The following table reports calculated band gap and minimum optical phonon frequency for 8 crystals that contain zinc, obtained with LDA in CP2K 2026.2. The mean atomic mass is included for reference and is fixed by the formula, independent of the calculations.

| crystal | structure | band gap (eV) | mean atomic mass (u) | min. optical phonon at Γ (cm⁻¹) |
|---|---|---|---|---|
| Zn2HgBiP | P4mm | 0.00 | 114.3 | 13.37 |
| ZnHgTeS | P3m1 | 0.00 | 106.4 | 30.07 |
| Zn2AsI | P3m1 | 0.23 | 83.1 | 34.57 |
| ZnTeCl | Pmma | 0.00 | 76.1 | -131.16 |
| Zn2TeS | P4/mmm | 0.00 | 72.6 | -118.75 |
| Zn2Sn3O5 | I4/mmm | 0.00 | 56.7 | -351.86 |
| CaMnZn | P4/nmm | 0.00 | 53.5 | 107.83 |
| ZnSiN2 | R3m | 1.04 | 30.4 | 168.69 |

A larger band gap is, for most of the crystals, accompanied by a higher minimum optical phonon frequency. This trend is not without exceptions. Zn2AsI has a larger band gap than CaMnZn (0.23 eV against 0.00 eV), yet its minimum optical phonon frequency is lower (34.57 cm⁻¹ against 107.83 cm⁻¹). The minimum optical phonon frequency ranges from -351.86 cm⁻¹ for Zn2Sn3O5 to 168.69 cm⁻¹ for ZnSiN2.

Imaginary phonon frequencies appear in the table as negative values. A structure with even one of them is not stable in this form.